This table gives 12 films that contain zinc and their surface energy, electron affinity and band gap. All values come from PBE calculations run in the unnamed code.

| crystal | crystal structure | film | surface energy (J/m²) | electron affinity (eV) | band gap (eV) |
|---|---|---|---|---|---|
| Mg3Zn2O5(001) | Immm | 22.7 Å | 1.5 | 4.432 | 1.29 |
| MgZnCdO3(11-20) | P3m1 | 9.4 Å | 1.2 | 4.257 | 0.84 |
| MgZn3O4(11-20) | P3m1 | 6.6 Å | 1.0 | 4.097 | 1.78 |
| ZnO(110) | zinc blende | 8.2 Å | 0.9 | 4.687 | 1.24 |
| Mg2ZnHgO4(010) | Amm2 | 12.0 Å | 0.7 | 5.021 | 0.51 |
| LiZnP(110) | half-Heusler | 10.2 Å | 0.6 | 2.959 | 1.19 |
| ZnBe3TeSe2S(010) | Cm | 15.2 Å | 0.6 | 3.966 | 1.70 |
| MgZnSeS(11-20) | P3m1 | 8.1 Å | 0.3 | 3.564 | 2.59 |
| Zn2Cd3S5(010) | Cm | 4.0 Å | 0.3 | 3.741 | 2.29 |
| Zn3Cd3TeSe3S2(10-10) | P31m | 6.3 Å | 0.3 | 3.822 | 1.96 |
| ZnTe(110) | zinc blende | 13.1 Å | 0.2 | 3.642 | 1.54 |
| ZnCd3Te2Se2(11-20) | P3m1 | 4.4 Å | 0.1 | 3.480 | 2.26 |

The table shows a tendency. The larger the electron affinity, the higher the surface energy, in most cases. Compare Mg2ZnHgO4(010) and MgZnCdO3(11-20). The electron affinity is 5.021 eV for Mg2ZnHgO4(010) and 4.257 eV for MgZnCdO3(11-20). The surface energy is 0.7 J/m² for Mg2ZnHgO4(010) and 1.2 J/m² for MgZnCdO3(11-20). So Mg2ZnHgO4(010) has the larger electron affinity but the lower surface energy.

The comparison of ZnTe(110) with LiZnP(110) also runs against the tendency. The electron affinity of ZnTe(110) is 3.642 eV, and that of LiZnP(110) is 2.959 eV. The surface energy of ZnTe(110), however, is lower, at 0.2 J/m² compared with 0.6 J/m². The mean electron affinity is 4.499 eV for the 5 crystals that contain oxygen. It is 3.596 eV for the rest.